Results for crystals of space group P-6m2: maximum zone-centre phonon frequency without LO shift, elastic constant C13, formation energy and elastic constant C44

Calculated maximum zone-centre phonon frequency without LO shift, elastic constant C13, formation energy and elastic constant C44 for 9 crystals of space group P-6m2 are given in the table. The calculations used MACE-MPA-0+D3(BJ) as implemented in MACE 0.3.16.

| crystal | max. phonon at Γ, no LO shift (cm⁻¹) | C13 (GPa) | formation energy (eV/atom) | C44 (GPa) |
|---|---|---|---|---|
| Lu2GaInO6 | 677.85 | 123.15 | -2.915 | 84.5 |
| Al2GaInO6 | 844.76 | 84.05 | -2.212 | 78.4 |
| AlInAg2O4 | 647.74 | 74.33 | -1.590 | 21.6 |
| Y4As2O3 | 495.20 | 71.07 | -2.404 | 7.1 |
| AlGaIn2S6 | 432.56 | 53.32 | -0.756 | 39.0 |
| AlGaIn2Se6 | 335.57 | 40.19 | -0.518 | 25.6 |
| MoTeSe | 315.52 | 19.24 | -0.463 | 12.1 |
| Al2TeSe | 400.12 | 14.71 | -0.459 | 10.5 |
| B6PN5 | 1707.19 | 10.06 | -0.634 | 3.3 |

- As a rule, though not without exceptions, a higher elastic constant C13 goes together with a lower formation energy in this table.
- An exception is MoTeSe: its elastic constant C13 (19.24 GPa) is higher than that of B6PN5 (10.06 GPa), yet its formation energy (-0.463 eV/atom) is higher than that of B6PN5 (-0.634 eV/atom).
- Lu2GaInO6 shows the lowest formation energy (-2.915 eV/atom), and Al2TeSe the highest (-0.459 eV/atom).
- Averaged over the 4 crystals that contain oxygen, the formation energy is -2.280 eV/atom. For the rest of the table the mean is -0.566 eV/atom.